The table below lists the volume per atom and formation energy of 9 crystals that contain tungsten. All values were calculated with LAK in VASP.

```json
[
  {"crystal": "Ba2WTeO8 (I-4)", "volume per atom (Å³)": 17.24, "formation energy (eV/atom)": -2.5038},
  {"crystal": "WPb2TeO8 (I-4)", "volume per atom (Å³)": 15.71, "formation energy (eV/atom)": -1.7681},
  {"crystal": "AlWCO (P3m1)", "volume per atom (Å³)": 11.87, "formation energy (eV/atom)": -0.7646},
  {"crystal": "VW2N3 (R32)", "volume per atom (Å³)": 9.83, "formation energy (eV/atom)": -0.5584},
  {"crystal": "TaW2CN2 (P3m1)", "volume per atom (Å³)": 10.78, "formation energy (eV/atom)": -0.4074},
  {"crystal": "AlWCN (P3m1)", "volume per atom (Å³)": 12.01, "formation energy (eV/atom)": -0.3012},
  {"crystal": "Al5W (P6_322)", "volume per atom (Å³)": 15.14, "formation energy (eV/atom)": -0.1818},
  {"crystal": "TaRuW2 (F-43m)", "volume per atom (Å³)": 16.26, "formation energy (eV/atom)": -0.0677},
  {"crystal": "CoIrRuW (Pmmm)", "volume per atom (Å³)": 13.71, "formation energy (eV/atom)": -0.0269}
]
```

The volume per atom ranges from 9.83 Å³ for VW2N3 to 17.24 Å³ for Ba2WTeO8. In this table, volume per atom and formation energy are not related in any clear way. A mean volume per atom of 10.87 Å³ is found for the 3 crystals that contain nitrogen, and one of 14.99 Å³ for all the others. Whether all of these crystals can be made is not shown by calculations of this kind, and some of them exist only on paper.